The table lists the band gap and volume per atom of 11 crystals that contain germanium. All values were calculated with r2SCAN in the unnamed plane-wave code.

```
crystal,band gap (eV),volume per atom (Å³)
CsGeI3 (R3m),1.16,44.67
CdGeAs2 (chalcopyrite),0.10,25.26
GeS2 (P4_2/nmc),1.53,23.07
GeS (Cmcm),0.94,20.65
BeCu2GeSe4 (I-4),0.62,20.25
ZnGeP2 (I-42d),1.49,19.89
Pt2Ge (antifluorite),0.00,16.53
PtGe (CsCl type),0.00,15.74
Si3Ge (Cu3Au type),0.00,15.49
Pt2Ge (P-62m),0.00,15.47
MoGe2 (I4/mmm),0.00,15.04
```

The volume per atom is almost equal for BeCu2GeSe4 and ZnGeP2, at 20.25 Å³ and 19.89 Å³. The band gap is not: 0.62 eV for BeCu2GeSe4, 1.49 eV for ZnGeP2. Crystals with a larger volume per atom mostly have a larger band gap as well. There are exceptions. Compare CdGeAs2 and ZnGeP2. CdGeAs2 has the larger volume per atom, 25.26 Å³ against 19.89 Å³. But its band gap is smaller, 0.10 eV against 1.49 eV. CsGeI3 and GeS2 are another exception. CsGeI3 has the larger volume per atom (44.67 Å³ against 23.07 Å³), but its band gap is smaller: 1.16 eV against 1.53 eV. Of the crystals listed, 3 contain platinum. On average their band gap is 0.00 eV. The other crystals average 0.73 eV.